We report the density of states near the Fermi level and work function of 12 films that contain carbon, calculated at the r2SCAN level with the unnamed plane-wave code. Crystal structures were relaxed beforehand with PBEsol.

```
crystal           crystal structure    film  DOS within 0.2 eV of the Fermi level (states/eV per atom)  work function (eV)
HfTa4C5(100)                   C2/m   4.6 Å                                                      0.489                4.52
TaSiC2(11-20)                   R3m   4.8 Å                                                      0.243                4.44
ZrWC2(11-20)                  P-6m2   4.6 Å                                                      0.775                3.69
TiAlMoC(11-20)                P-3m1   7.6 Å                                                      0.619                3.60
Zr4CN3(010)                    C2/m   4.8 Å                                                      0.613                3.51
Zr2InC(10-10)              P6_3/mmc  14.4 Å                                                      0.481                3.51
Hf2CN(10-10)                  P-3m1   8.2 Å                                                      0.531                3.49
Nb5CN4(110)                    I4/m   4.9 Å                                                      0.451                3.36
Zr3C2N(10-10)                 P-31m   9.7 Å                                                      0.378                3.34
Ta2V3CN4(110)                I4/mmm   8.4 Å                                                      0.558                3.25
Zr2Hf2CN3(11-20)                R3m   4.8 Å                                                      0.507                3.23
ZrHfCO(11-20)                   R3m   9.7 Å                                                      0.357                3.02
```

Across the set, density of states near the Fermi level spans 0.243 states/eV per atom (TaSiC2(11-20)) to 0.775 states/eV per atom (ZrWC2(11-20)). Across these crystals, density of states near the Fermi level does not follow work function in any evident way.